The electron affinity, mean nearest-neighbour distance and surface energy of films with (001) faces

The following data cover 12 films with (001) faces. Their electron affinity, mean nearest-neighbour distance and surface energy were calculated with LDA, using CP2K.

\begin{tabular}{lrrrrr}
\hline
crystal & crystal structure & film & electron affinity (eV) & mean nearest-neighbour distance (Å) & surface energy (J/m²) \\
\hline
GeO2(001) & rutile & 5.8 Å & 5.8 & 1.7716 & 1.59 \\
SnO2(001) & Fd-3m & 4.5 Å & 5.5 & 2.0221 & 1.06 \\
TiO2(001) & Pbcn & 12.2 Å & 4.7 & 1.8317 & 1.55 \\
ZrTiO4(001) & P2/c & 7.7 Å & 4.0 & 1.9173 & 1.29 \\
ScInN2(001) & I4\_1/amd & 9.1 Å & 3.9 & 2.1909 & 1.23 \\
PbS(001) & rock salt & 14.6 Å & 3.9 & 2.7757 & 0.36 \\
SnPb2S3(001) & Immm & 12.4 Å & 3.7 & 2.6896 & 0.47 \\
Sc2InN3(001) & Immm & 9.6 Å & 3.5 & 2.1244 & 2.95 \\
NaSbO2(001) & C2/c & 8.7 Å & 3.2 & 2.0535 & 0.59 \\
NaMgSb(001) & P4/nmm & 7.6 Å & 2.2 & 3.0424 & 0.30 \\
KCl(001) & rock salt & 15.6 Å & 1.4 & 3.0377 & 0.20 \\
AlN(001) & rock salt & 10.1 Å & 1.4 & 1.9927 & 1.67 \\
\hline
\end{tabular}

On the whole, a higher surface energy goes with a smaller mean nearest-neighbour distance. Compare Sc2InN3(001) with ZrTiO4(001): the surface energy is 2.95 J/m² for Sc2InN3(001) and 1.29 J/m² for ZrTiO4(001), so higher for Sc2InN3(001), whereas the mean nearest-neighbour distance of Sc2InN3(001), 2.1244 Å, is larger than that of ZrTiO4(001), 1.9173 Å. The largest mean nearest-neighbour distance in the table belongs to NaMgSb(001), at 3.0424 Å, and the smallest to GeO2(001), at 1.7716 Å.